The table below lists 13 films with (0001) faces with their mean nearest-neighbour distance and surface energy. All values were calculated with PET-OMat-S in UPET.

```
crystal       crystal structure    film  mean nearest-neighbour distance (Å)  surface energy (J/m²)
K3Sb(0001)             P6_3/mmc   5.3 Å                               3.6169                  0.175
Na3Sb(0001)            P6_3/mmc   9.5 Å                               3.1158                  0.245
In(0001)                   R-3m  22.7 Å                               3.3502                  0.251
Li(0001)                    hcp  15.0 Å                               2.9889                  0.453
Mg(0001)                    hcp  10.3 Å                               3.1709                  0.515
Ti3Se4(0001)             P6_3/m   8.9 Å                               2.5025                  0.682
VGaSb(0001)              P3_112  11.6 Å                               2.6932                  0.832
Cu(0001)                    hcp   8.4 Å                               2.5490                  1.408
Zr(0001)                    hcp  15.5 Å                               3.1568                  1.826
CoNi2(0001)               P-3m1  18.0 Å                               2.4606                  1.891
Ni(0001)                    hcp  10.0 Å                               2.4631                  1.954
Ge3N4(0001)              P6_3/m   4.6 Å                               1.8010                  1.998
Co3W(0001)             P6_3/mmc   8.1 Å                               2.4478                  2.634
```

Crystals with a higher surface energy tend to have a smaller mean nearest-neighbour distance, though not in every case. Compare Zr(0001) with Ti3Se4(0001): Zr(0001) has a higher surface energy (1.826 J/m² versus 0.682 J/m²), and still its mean nearest-neighbour distance of 3.1568 Å is larger than the 2.5025 Å of Ti3Se4(0001). We see the same kind of exception with Mg(0001) and Na3Sb(0001). With 0.515 J/m², Mg(0001) has a higher surface energy than Na3Sb(0001) at 0.245 J/m², but Mg(0001) has a mean nearest-neighbour distance of 3.1709 Å, which is larger than the 3.1158 Å found for Na3Sb(0001).